I calculated the mean nearest-neighbour distance and surface energy of 8 films with (001) faces with WC in SIESTA 5.4.2, and the results are in the table below.

```
crystal       crystal structure    film  mean nearest-neighbour distance (Å)  surface energy (J/m²)
CrO2(001)              P4_2/mnm   7.2 Å                               1.7775                  1.907
CdSb(001)                  Pbca  12.8 Å                               2.7909                  0.354
PbS(001)              rock salt  15.0 Å                               2.8582                  0.320
NiGe(001)                  Pnma   8.5 Å                               2.3473                  1.764
Ba2SnO4(001)             I4/mmm  13.4 Å                               2.2612                  0.631
NiCu2(001)                 Immm  11.2 Å                               2.4530                  2.398
PbTe(001)             rock salt  16.1 Å                               3.1388                  0.283
MoO2(001)              P4_2/mnm   6.7 Å                               1.9218                  1.728
```

The surface energy and the mean nearest-neighbour distance mostly move in opposite directions here: when the surface energy is higher, the mean nearest-neighbour distance tends to be smaller. This does not hold for NiCu2(001) and MoO2(001). Although NiCu2(001) has a higher surface energy, 2.398 J/m² against 1.728 J/m², its mean nearest-neighbour distance of 2.4530 Å is larger than the 1.9218 Å of MoO2(001). The mean nearest-neighbour distance ranges from 1.7775 Å for CrO2(001) to 3.1388 Å for PbTe(001).